**The longitudinal speed of sound, band gap, transverse speed of sound and Young's modulus of crystals of space group F-43m that contain nitrogen**

The following table gives the calculated longitudinal speed of sound, band gap, transverse speed of sound and Young's modulus of 10 crystals of space group F-43m that contain nitrogen. The calculations were carried out with PBEsol in VASP 6.6.1. Band gaps calculated with PBEsol are usually smaller than measured ones.

<table>
<tr><th>crystal</th><th>longitudinal speed of sound (km/s)</th><th>band gap (eV)</th><th>transverse speed of sound (km/s)</th><th>Young's modulus (GPa)</th></tr>
<tr><td>GeSn5N8</td><td>6.681</td><td>0.37</td><td>3.84</td><td>269.32</td></tr>
<tr><td>Zr5SiN8</td><td>7.768</td><td>0.63</td><td>3.95</td><td>233.82</td></tr>
<tr><td>Hf5GeN8</td><td>6.028</td><td>0.76</td><td>3.25</td><td>280.87</td></tr>
<tr><td>Hf5SiN8</td><td>6.170</td><td>0.97</td><td>3.29</td><td>282.98</td></tr>
<tr><td>Si4GePbN8</td><td>8.582</td><td>1.89</td><td>5.05</td><td>393.47</td></tr>
<tr><td>ZrSi4GeN8</td><td>9.493</td><td>2.87</td><td>5.27</td><td>346.14</td></tr>
<tr><td>HfSi4GeN8</td><td>8.697</td><td>2.99</td><td>4.87</td><td>363.04</td></tr>
<tr><td>ZrSi5N8</td><td>10.096</td><td>3.13</td><td>5.55</td><td>350.81</td></tr>
<tr><td>TiSi5N8</td><td>11.351</td><td>3.13</td><td>6.63</td><td>444.28</td></tr>
<tr><td>HfSi5N8</td><td>9.146</td><td>3.16</td><td>5.08</td><td>368.72</td></tr>
</table>

A tendency is seen for the Young's modulus to increase with the band gap: crystals with a larger band gap mostly show a higher Young's modulus. The tendency does not hold for ZrSi5N8 and Si4GePbN8. Here ZrSi5N8 has the larger band gap (3.13 eV, against 1.89 eV for Si4GePbN8), but its Young's modulus, 350.81 GPa, is lower than the 393.47 GPa found for Si4GePbN8.